Listed here are the degree of spin polarisation near the Fermi level, mean nearest-neighbour distance, net spin moment per atom and density of states near the Fermi level of 12 crystals that contain calcium, each value calculated with PBE in VASP 6.6.1.

```
crystal           structure  degree of spin polarisation (%)  mean nearest-neighbour distance (Å)  net moment per atom (μB)  DOS within 0.2 eV of the Fermi level (states/eV per atom)
Ca2NbFeO6            P4/mmm                             45.6                               2.0801                     0.312                                                      0.302
CaNiF3     cubic perovskite                             80.4                               2.2282                     0.250                                                      0.434
Ca2VSbO6               I4/m                             99.9                               2.0825                     0.200                                                      0.468
Ca2NbRuO6            P4/mmm                             48.5                               2.1060                     0.114                                                      0.243
CaFeCoSb2             I-4m2                             13.7                               2.6825                     0.359                                                      0.927
CaHfRu2O6               R32                             65.4                               2.0398                     0.199                                                      0.502
CaCoCO2              P4/mmm                             22.1                               2.0268                     0.052                                                      0.625
Ca2ZrRuO6              C2/m                             99.9                               2.0824                     0.200                                                      0.309
KCa2OsO6              Fm-3m                             32.9                               2.1572                     0.056                                                      0.468
CaSm                   R-3m                             76.8                               3.8253                     3.322                                                      4.053
Ca2NdIn             Heusler                             83.0                               3.4851                     1.173                                                      2.358
CaFeCoBi2             I-4m2                             56.4                               2.8310                     0.893                                                      0.882
```

In most pairs of crystals, the one with the larger net spin moment per atom also has the larger mean nearest-neighbour distance. The tendency does not hold for Ca2NbFeO6 and KCa2OsO6. The net spin moment per atom of Ca2NbFeO6 is larger (0.312 μB against 0.056 μB), but its mean nearest-neighbour distance (2.0801 Å) is smaller than that of KCa2OsO6 (2.1572 Å). I find another exception in Ca2ZrRuO6 versus Ca2NbRuO6. The net spin moment per atom is larger for Ca2ZrRuO6, 0.200 μB against 0.114 μB, but the mean nearest-neighbour distance of Ca2ZrRuO6 (2.0824 Å) is smaller than that of Ca2NbRuO6 (2.1060 Å). I split the table into the 7 crystals that contain oxygen and the others. The mean net spin moment per atom is 0.162 μB for the first group and 1.199 μB for the second.